For 12 crystals that contain strontium, the minimum direct gaps were calculated in CP2K 2026.2 with optB88-vdW. The results are tabulated here. Geometries come from an earlier relaxation with r2SCAN. Mean atomic mass: from the formula, not computed.

| crystal | structure | mean atomic mass (u) | minimum direct gap (eV) |
|---|---|---|---|
| Sr6BiAsN2 | Fm-3m | 83.8 | 0.23 |
| Sr6BiPN2 | Fm-3m | 79.4 | 0.24 |
| Ba3SrTa2O9 | P6_3/mmc | 67.0 | 3.93 |
| SrBi2O6 | P-31m | 66.8 | 1.57 |
| Sr3P4 | Fdd2 | 55.3 | 1.08 |
| BaSr2Sn3O9 | P4/mmm | 54.2 | 1.82 |
| SrCu2O2 | I4_1/amd | 49.3 | 1.91 |
| SrSe2C2N2 | C2/c | 42.5 | 3.38 |
| BaSr2Ti3O9 | P4/mmm | 40.0 | 2.09 |
| SrTiO3 | I4/mcm | 36.7 | 1.94 |
| SrH2 | Pnma | 29.9 | 4.01 |
| SrC2S2N2 | C2/c | 29.1 | 3.87 |

For SrH2 the minimum direct gap is 4.01 eV, the largest minimum direct gap listed. For Sr6BiAsN2 it is 0.23 eV, the smallest minimum direct gap listed. Where the minimum direct gap is larger, the mean atomic mass is usually lower. Ba3SrTa2O9 has a larger minimum direct gap than SrCu2O2 (3.93 eV against 1.91 eV). Its mean atomic mass is nevertheless higher: 67.0 u against 49.3 u. SrSe2C2N2 compared with SrTiO3 is an exception too. Although the minimum direct gap of SrSe2C2N2 is larger (3.38 eV against 1.94 eV), its mean atomic mass is higher: 42.5 u against 36.7 u. Of the listed crystals, 3 contain bismuth. Their mean minimum direct gap is 0.68 eV, against 2.67 eV for the remainder. For Ba3SrTa2O9 and SrC2S2N2 the minimum direct gap agrees closely (3.93 eV, 3.87 eV), while the mean atomic mass differs clearly (67.0 u, 29.1 u).